**Calculated minimum direct gaps for crystals of four elements**

We calculated the minimum direct gaps of 8 crystals of four elements with PBE+U+D3, using SIESTA, and collected the results in the table below. The geometries were taken from an earlier relaxation with PBEsol. Unlike the other columns, the mean atomic mass was derived from the formula rather than calculated.

| crystal | mean atomic mass (u) | minimum direct gap (eV) |
|---|---|---|
| CuAsC2O6 (R-3) | 26 | 1.46 |
| CuSbC2O6 (R-3) | 31 | 1.60 |
| LaCuC2O6 (R-3) | 32 | 1.84 |
| Mg2GeSnO6 (R3) | 34 | 2.69 |
| CuBiC2O6 (R-3) | 39 | 1.67 |
| AlInCu2O4 (C2/m) | 42 | 1.44 |
| Cd2GeSnO6 (R3) | 51 | 0.86 |
| LaCuSeO (P4/nmm) | 74 | 1.87 |

No clear relation between the mean atomic mass and the minimum direct gap was found in this table. The extremes of the minimum direct gap were 2.69 eV for Mg2GeSnO6 and 0.86 eV for Cd2GeSnO6.